Table of maximum atomic spin moment and gap between filled and empty levels: point defects in crystals that contain nitrogen

Each of the 7 point defects in crystals that contain nitrogen below was calculated with rVV10 in the unnamed code, and the table gives the resulting maximum atomic spin moment and gap between filled and empty levels.

```
crystal,crystal structure,defect,max. spin moment of an atom (μB),gap between filled and empty levels (eV)
AgNO2,Imm2,"S-doped, cell of 32 atoms",0.1,0.5
HgCN2,P2_1/c,"Cu-doped, cell of 32 atoms",0.5,0.3
PdN2O6,P2_1/c,"Si-doped, cell of 36 atoms",0.4,0.2
CoC2S2N2,C2/m,"S vacancy, cell of 27 atoms",0.8,0.0
AlB5N6,Cm,"Se-doped, cell of 36 atoms",0.2,0.8
AlB6N7,R3,"far pair of C dopants, cell of 56 atoms",0.2,0.5
BN,P6_3/mmc,"Co-doped, cell of 48 atoms",1.4,0.0
```

As a tendency, the crystals with the larger maximum atomic spin moments are those with the smaller gaps between filled and empty levels, with some exceptions. One case against the tendency: Se-doped AlB5N6 has a maximum atomic spin moment of 0.2 μB and S-doped AgNO2 one of 0.1 μB, but the gap between filled and empty levels of Se-doped AlB5N6 (0.8 eV) is larger than that of S-doped AgNO2 (0.5 eV).